### Table of minimum direct gap, electron affinity and ionisation energy for films that contain silicon

Calculated values of minimum direct gap, electron affinity and ionisation energy for 8 films that contain silicon follow. Method: HSE06, program: VASP. Geometry relaxation was done separately, with PBE.

```
crystal         crystal structure                     film  minimum direct gap (eV)  electron affinity (eV)  ionisation energy (eV)
TiSiC2(11-20)                P3m1                    4.8 Å                    0.819                    3.95                     4.4
Si2Sn(100)                   C2/m         18.5 Å, H-capped                    1.127                    3.64                     4.8
SiGe2(100)                 Pmn2_1          8.0 Å, H-capped                    1.958                    3.04                     5.0
Si3Sn(11-20)                 P3m1          6.1 Å, H-capped                    3.095                    2.85                     5.5
SiC(110)              zinc blende         18.6 Å, H-capped                    2.552                    3.17                     5.7
ZrSiN2O(010)                   Cc                   11.5 Å                    3.798                    3.08                     6.9
Si7Se2S12(110)                  –  14 Å, Se at the surface                    3.155                    3.93                     7.0
SiO2(001)                       –   8 Å, Si at the surface                    4.288                    3.88                     8.2
```

- A higher ionisation energy tends to go with a larger minimum direct gap in this set.
- SiC(110) and Si3Sn(11-20) go against this: SiC(110) has the higher ionisation energy (5.7 eV against 5.5 eV), yet its minimum direct gap is smaller, 2.552 eV against 3.095 eV.
- The minimum direct gap is largest for SiO2(001) at 4.288 eV and smallest for TiSiC2(11-20) at 0.819 eV.